### Calculated minimum direct gaps for crystals of four elements

Collected here are 10 crystals of four elements together with their minimum direct gaps, as calculated in ABINIT 10.8.3 with G0W0@PBE. The geometries were taken from an earlier relaxation with PBE+D3(BJ), a method different from the one used here. The mean atomic mass needs no calculation of the crystal, since it follows from the formula alone.

| crystal | structure | minimum direct gap (eV) | mean atomic mass (u) |
|---|---|---|---|
| ZrSnSe3S | P3m1 | 1.5 | 79.82 |
| TiCdCl2O2 | Pmm2 | 4.2 | 43.86 |
| LiInI2Br2 | P2/m | 3.0 | 89.23 |
| KLiH2O2 | C2 | 5.8 | 13.34 |
| KCuH2O2 | C2 | 4.7 | 22.78 |
| Ca2H2BrCl | P4mm | 6.3 | 32.92 |
| CuAsPCl | P3m1 | 0.7 | 51.22 |
| TiHgCl2O2 | Pmm2 | 2.9 | 58.56 |
| TiZnCl2O2 | Pmm2 | 4.5 | 36.02 |
| Ti2BrN2F | Pmm2 | 1.6 | 37.11 |

On the whole, the mean atomic mass is lower where the minimum direct gap is larger, although the rule is not strict. Not every pair fits, however. Compared with CuAsPCl, LiInI2Br2 has the larger minimum direct gap, 3.0 eV against 0.7 eV, and still its mean atomic mass of 89.23 u is higher than the 51.22 u of CuAsPCl.